What follows are the calculated volume per atom and density of 13 crystals of space group Cmc2_1. The method was MACE-MPA-0, and the program was MACE 0.3.16. The calculations did not produce the mean atomic mass. It follows from the formula of each crystal.

| crystal | volume per atom (Å³) | mean atomic mass (u) | density (g/cm³) |
|---|---|---|---|
| Cs2Se3 | 41.5 | 101 | 4.022 |
| MgCd2TeSe2 | 31.2 | 89 | 4.740 |
| Zn2CdSe3 | 25.7 | 80 | 5.162 |
| BaMnF4 | 17.1 | 45 | 4.341 |
| BaNiF4 | 15.6 | 45 | 4.836 |
| BaCuF4 | 15.4 | 46 | 4.965 |
| MgCd2O3 | 15.3 | 50 | 5.389 |
| TaTlO4 | 14.5 | 75 | 8.566 |
| Zn2CdO3 | 13.8 | 49 | 5.854 |
| Na2SiO3 | 13.4 | 20 | 2.529 |
| ScTaO4 | 13.0 | 48 | 6.156 |
| Li2SiO3 | 10.2 | 15 | 2.431 |
| AlB2N3 | 7.4 | 15 | 3.406 |

- Cs2Se3 has the largest volume per atom in the table. The smallest belongs to AlB2N3.
- As a rule, the volume per atom is larger where the mean atomic mass is higher.
- The tendency does not hold for TaTlO4 and BaMnF4. Of the two, TaTlO4 has the higher mean atomic mass, at 75 u compared with 45 u. But its volume per atom of 14.5 Å³ is smaller than the 17.1 Å³ of BaMnF4.